The table holds calculated density, minimum direct gap and formation energy of 11 crystals of space group Cm. Method: r2SCAN. Program: the unnamed code. The column for mean atomic mass is not a result of the calculations. It is taken from the formula.

```
crystal       density (g/cm³)  minimum direct gap (eV)  mean atomic mass (u)  formation energy (eV/atom)
CaMg2ZnCd2S6             3.25                      2.6                  47.6                     -1.3302
SiGeSn                   4.77                      0.5                  73.1                      0.0795
Mg2Zn3CdO6               5.03                      1.6                  37.8                     -1.9489
Sc2Ge2Te4Se              5.35                      1.2                  91.6                     -0.8333
Al5Ga3As4P4              3.60                      0.7                  48.0                     -0.3590
MgZn5S6                  3.74                      2.9                  45.3                     -1.1000
In6As5P                  5.41                      0.2                  91.2                     -0.3856
Ga3In4AsP6               4.66                      1.2                  66.4                     -0.4147
AlGaIn2S6                4.07                      1.9                  51.9                     -0.8630
Ti2RuWO8                 5.81                      0.6                  42.4                     -2.4653
AlIn7N8                  6.59                      0.5                  58.9                     -0.2586
```

The density is highest for AlIn7N8 (6.59 g/cm³) and lowest for CaMg2ZnCd2S6 (3.25 g/cm³). Sorted by minimum direct gap, the crystals show a mostly falling density. A crystal with a larger minimum direct gap usually has a lower density. Mg2Zn3CdO6 does not follow this. Its minimum direct gap is larger than that of Al5Ga3As4P4, 1.6 eV against 0.7 eV. Yet its density is higher: 5.03 g/cm³ against 3.60 g/cm³. Sc2Ge2Te4Se and SiGeSn form a further exception. Sc2Ge2Te4Se has the larger minimum direct gap (1.2 eV, with 0.5 eV for SiGeSn). Its density is nevertheless higher (5.35 g/cm³, with 4.77 g/cm³ for SiGeSn). 3 crystals contain sulfur. Their mean density is 3.69 g/cm³. For the others it is 5.15 g/cm³.